**Computed lattice parameter a, Debye temperature and elastic constant C12, crystals of space group Fm-3m that contain fluorine**

For 11 crystals of space group Fm-3m that contain fluorine I calculated the lattice parameter a, Debye temperature and elastic constant C12 with PBEsol, using GPAW. The results are in the table.

```
crystal    a (Å)  elastic Debye temperature (K)  C12 (GPa)
K2NaAlF6   8.131                            440       25.5
Rb2MnF6    8.464                            208       13.9
K2NaInF6   8.574                            337       19.0
Cs2NiF6    8.837                            159       13.9
Cs2GaAgF6  8.779                            214       43.6
Rb2KAlF6   8.661                            308       19.3
Cs2SnF6    9.112                            142       10.3
CaMnF6     8.095                            407       14.8
Rb2NaInF6  8.678                            301       22.3
K2NaScF6   8.459                            394       19.9
Cs2NaInF6  8.871                            258       26.1
```

Of all entries, K2NaAlF6 comes out with the highest Debye temperature (440 K). The lowest Debye temperature is that of Cs2SnF6, at 142 K. Sorting by lattice parameter a roughly reverses the order by Debye temperature, since larger lattice parameters a tend to come with lower Debye temperatures. One pair that does not fit is Rb2NaInF6 (lattice parameter an 8.678 Å, Debye temperature 301 K) and Rb2MnF6 (lattice parameter an 8.464 Å, Debye temperature 208 K). The lattice parameter a of Rb2NaInF6 is larger, and still its Debye temperature is higher. I split the table: the 4 crystals that contain caesium average 193 K in Debye temperature, the remaining ones 342 K.